Calculations with BEEF-vdW in VASP 6.6.1 gave the lattice parameter a and formation energy for 10 crystals of space group Fm-3m, which are tabulated below.

```
crystal,a (Å),formation energy (eV/atom)
Ca6SiGeO2,9.4957,-1.546
ScTaPb2O6,8.2250,-2.433
ScTaSn2O6,8.1939,-2.319
Ca2ScTaO6,8.0968,-3.167
K2TaNbO6,8.0750,-2.641
NbAlPb2O6,7.9331,-2.216
Sr2NbAlO6,7.8679,-3.091
Ca2NbAlO6,7.7519,-3.040
Mg2NbAlO6,7.6262,-2.458
Pd3Sn,6.4671,-0.454
```

The formation energy ranged from -3.167 eV/atom for Ca2ScTaO6 to -0.454 eV/atom for Pd3Sn. No clear relation between the lattice parameter a and the formation energy was found in this table. For the 5 crystals that contain niobium, the mean formation energy came to -2.689 eV/atom. For the remaining crystals it came to -1.984 eV/atom.